For 7 crystals of space group R3m, the table gives density, lattice parameter a and formation energy as calculated with PBEsol+D3 in GPAW.

| crystal | density (g/cm³) | a (Å) | formation energy (eV/atom) |
|---|---|---|---|
| LiGaS2 | 3.37 | 3.5345 | -1.01 |
| AlGaAsP | 3.93 | 3.9289 | -0.41 |
| AlBAsN | 4.29 | 3.2384 | -0.62 |
| GaInS2 | 4.54 | 3.6907 | -0.65 |
| GaInSe2 | 5.56 | 3.8541 | -0.51 |
| GaInTe2 | 5.90 | 4.1546 | -0.29 |
| BiSbTe2Se | 7.46 | 4.2285 | -0.21 |

The lattice parameter a is largest for BiSbTe2Se and smallest for AlBAsN, at 4.2285 Å and 3.2384 Å. As a rule, where the lattice parameter a is larger, the formation energy is higher too. Exceptions exist. For LiGaS2, the lattice parameter a is 3.5345 Å and the formation energy -1.01 eV/atom, for AlBAsN they are 3.2384 Å and -0.62 eV/atom, so the lattice parameter a of LiGaS2 is larger while its formation energy is lower. The series GaInS2 3.6907 Å, GaInSe2 3.8541 Å, GaInTe2 4.1546 Å replaces one element by the next in its group, and each step raises the lattice parameter a. Such calculations leave open whether all of these crystals can be made. Several exist only on paper.